### Crystals of space group Cm that contain phosphorus: density, volume per atom, maximum zone-centre phonon frequency without LO shift and lattice parameter c

This table holds calculated density, volume per atom, maximum zone-centre phonon frequency without LO shift and lattice parameter c for 11 crystals of space group Cm that contain phosphorus. The method is r2SCAN, and the program is the unnamed code.

| crystal | density (g/cm³) | volume per atom (Å³) | max. phonon at Γ, no LO shift (cm⁻¹) | c (Å) |
|---|---|---|---|---|
| In4SbAsP2 | 5.199 | 28.66 | 306.7 | 7.4919 |
| In6SbAsP4 | 5.061 | 27.60 | 327.0 | 7.4010 |
| In4SbP3 | 5.013 | 27.91 | 322.5 | 7.4336 |
| Ga4SbP3 | 4.617 | 22.19 | 376.0 | 6.8900 |
| B4SbAsP2 | 4.577 | 13.69 | 768.2 | 5.8644 |
| AlGa3As2P2 | 4.318 | 21.53 | 432.4 | 6.7895 |
| Ga3BP3N | 4.292 | 15.81 | 750.9 | 6.1852 |
| Al2In3SbP4 | 4.244 | 25.20 | 425.1 | 5.8732 |
| AlGaIn2P4 | 4.079 | 22.91 | 428.3 | 6.9751 |
| Al6SbAsP4 | 3.005 | 22.22 | 439.0 | 6.8843 |
| Al4SbP3 | 2.974 | 22.51 | 436.3 | 6.9215 |

Crystals with a larger volume per atom mostly have a lower maximum zone-centre phonon frequency without LO shift. AlGaIn2P4 and Ga4SbP3 go against this. AlGaIn2P4 has the larger volume per atom, 22.91 Å³ to 22.19 Å³, while its maximum zone-centre phonon frequency without LO shift of 428.3 cm⁻¹ is higher than the 376.0 cm⁻¹ of Ga4SbP3. Swapping one element for the next one down its group lowers the maximum zone-centre phonon frequency without LO shift each time: Al4SbP3 436.3 cm⁻¹, Ga4SbP3 376.0 cm⁻¹, In4SbP3 322.5 cm⁻¹. If we group by whether the crystals contain indium, the 5 that do average 361.9 cm⁻¹ in maximum zone-centre phonon frequency without LO shift, and the others 533.8 cm⁻¹.